All values of Debye temperature, longitudinal speed of sound, formation energy and shear modulus in this table come from LDA calculations performed with SIESTA on 10 crystals of three elements.

| crystal | elastic Debye temperature (K) | longitudinal speed of sound (km/s) | formation energy (eV/atom) | shear modulus (GPa) |
|---|---|---|---|---|
| V4CN3 (Cmmm) | 899.17 | 9.750 | -1.375 | 194.02 |
| LiCo2Si (Heusler) | 702.47 | 7.638 | -0.527 | 135.55 |
| SrZrO3 (cubic perovskite) | 596.13 | 7.575 | -3.826 | 101.92 |
| IrRuO4 (Cmmm) | 508.21 | 6.911 | -1.403 | 105.06 |
| IrRuO4 (I4_1md) | 483.36 | 6.784 | -1.465 | 94.81 |
| AlPtMo6 (Pm-3) | 456.91 | 6.351 | -0.198 | 126.92 |
| GaInAs2 (P3m1) | 276.66 | 4.425 | -0.242 | 32.95 |
| BeCd2Se3 (P3m1) | 212.36 | 3.970 | -0.452 | 18.26 |
| LiAuS2 (Pnnm) | 196.68 | 3.417 | -0.582 | 14.57 |
| LiAu3O2 (R-3m) | 102.07 | 3.298 | -0.558 | 6.34 |

Crystals with a higher longitudinal speed of sound tend to have a higher shear modulus as well. One deviation concerns SrZrO3 and AlPtMo6, where the longitudinal speed of sound is higher for SrZrO3 (7.575 km/s, compared with 6.351 km/s for AlPtMo6) but the shear modulus of SrZrO3 (101.92 GPa) is lower than that of AlPtMo6 (126.92 GPa). Among these crystals, V4CN3 has the highest shear modulus, 194.02 GPa, and LiAu3O2 the lowest shear modulus, 6.34 GPa.